### Effective hole mass and band gap: crystals of three elements

Here are 9 crystals of three elements. The effective hole mass and band gap in each row come from optB88-vdW calculations run in SIESTA. The geometries come from an earlier relaxation with rev-vdW-DF2, not from the method used for the values.

<table>
<tr><th>crystal</th><th>structure</th><th>hole mass (mₑ)</th><th>band gap (eV)</th></tr>
<tr><td>Ge4Te3S</td><td>Pm</td><td>0.1</td><td>0.325</td></tr>
<tr><td>Ge4Se3S</td><td>Pmc2_1</td><td>0.4</td><td>0.839</td></tr>
<tr><td>Sc2Ge2Se5</td><td>P-3m1</td><td>0.6</td><td>0.958</td></tr>
<tr><td>WMoS4</td><td>P-6m2</td><td>0.7</td><td>0.910</td></tr>
<tr><td>Mo2SeS3</td><td>P2_1/m</td><td>0.9</td><td>0.809</td></tr>
<tr><td>W3MoSe8</td><td>Pmm2</td><td>0.9</td><td>0.950</td></tr>
<tr><td>AlBN2</td><td>Amm2</td><td>1.2</td><td>3.291</td></tr>
<tr><td>Al2PN</td><td>P-6m2</td><td>1.3</td><td>0.445</td></tr>
<tr><td>Mo4Te7Se</td><td>P3m1</td><td>1.6</td><td>0.399</td></tr>
</table>

The band gap ranges from 0.325 eV for Ge4Te3S up to 3.291 eV for AlBN2. Between the band gap and the effective hole mass there is no clear pattern here.